### Crystals that contain manganese and their net spin moments per atom

We use GPAW with PW91 to calculate the net spin moments per atom of 17 crystals that contain manganese. The table shows the results. The calculations use crystal structures that we relax beforehand with PBEsol. The mean atomic mass does not come from the calculations. It follows directly from the chemical formula.

| crystal | structure | mean atomic mass (u) | net moment per atom (μB) |
|---|---|---|---|
| MnWO4 | P2/c | 50 | 0.83 |
| Mn2Au3Ir3 | P-4m2 | 160 | 0.93 |
| Mn2ZnSe4 | spinel | 70 | 1.06 |
| MnW | Cmmm | 119 | 0.61 |
| Mn2Cu3 | C2/m | 60 | 1.27 |
| CaMn4ZnSe8 | F-43m | 68 | 1.13 |
| MnTe | NiAs type | 91 | 0.00 |
| V2MnCrO7 | C2 | 29 | 0.82 |
| V2MnNiO7 | C2 | 30 | 0.63 |
| YMnAl | P4/nmm | 57 | 0.78 |
| MnNi2Sn | Heusler | 73 | 0.99 |
| Li2MnO3 | C2/m | 19 | 0.50 |
| LiMnF3 | P2_13 | 24 | 1.00 |
| MnZn4 | Im-3m | 63 | 0.00 |
| CsMnCl3 | R3m | 59 | 0.33 |
| Mn6GeSnC2 | P4/mmm | 54 | 0.59 |
| MnO2 | rutile | 29 | 1.00 |

For this set of crystals, knowing the net spin moment per atom tells us little about the mean atomic mass.